Table of crystals of space group I-42m with lattice parameter a and effective hole mass

For 6 crystals of space group I-42m I calculated the lattice parameter a and effective hole mass with optB88-vdW, using SIESTA 5.4.2, and collected the results in the table below.

| crystal | a (Å) | hole mass (mₑ) |
|---|---|---|
| Mg2ScCuS4 | 5.59 | 1.95 |
| ScTi2AgO6 | 5.29 | 1.72 |
| Li3PS4 | 5.59 | 1.29 |
| NaMn2InSe4 | 6.17 | 1.61 |
| NaMn2InS4 | 5.84 | 1.59 |
| ScTi2AuO6 | 5.30 | 1.15 |

The largest lattice parameter a in the table belongs to NaMn2InSe4 (6.17 Å). The smallest belongs to ScTi2AgO6 (5.29 Å). Sorting by effective hole mass doesn't put the lattice parameter a values in any recognisable order for this table. Among the 3 crystals that contain scandium, the mean lattice parameter a is 5.39 Å. The remaining crystals give 5.87 Å.